**Results for crystals of four elements: band gaps**

For this sheet I ran PBE0 calculations in the unnamed code on 18 crystals of four elements. The table gives the resulting band gaps. The geometries come from a prior relaxation with PBE. Unlike the other columns, the mean atomic mass comes from the formula and not from any calculation.

```
crystal     structure  band gap (eV)  mean atomic mass (u)
ZrSn2Pb3O9      P-3m1           4.63                  72.9
ZrTi2Pb3O9      P-3m1           4.07                  63.5
ZrTi2Pb3O9     P4/mmm           3.63                  63.5
Ba2TiSnO6        Pmm2           3.94                  53.7
Ta2NbSbO10       Amm2           5.22                  52.6
KLaSn2O6       P4/mmm           3.41                  51.1
Ba2ZrTiO6        Pmm2           4.58                  51.0
Y2ScInN4       I4/mmm           2.03                  49.2
Sr3ZrSn2O9      P-3m1           5.22                  49.0
GaInCu2O4       P-6m2           2.38                  47.0
Sr2TiSnO6        I4/m           5.26                  43.8
AlGaIn2O6          R3           4.26                  42.2
Sc2TaNbO8          P2           5.98                  41.0
CsLiCrO4        F-43m           5.03                  36.5
Li2ZnSeO       P4/mmm           1.87                  34.8
Sc4AlInN6        C2/m           2.73                  33.8
Li2NbSbO6          R3           4.93                  32.5
Sc2Si3N4O3    P-42_1m           4.39                  23.2
```

The band gap is largest for Sc2TaNbO8, with 5.98 eV, and smallest for Li2ZnSeO, with 1.87 eV. In this table I find no clear relation between the band gap and the mean atomic mass. Averaged over the 4 crystals that contain indium, the band gap is 2.85 eV. The remaining crystals average 4.44 eV.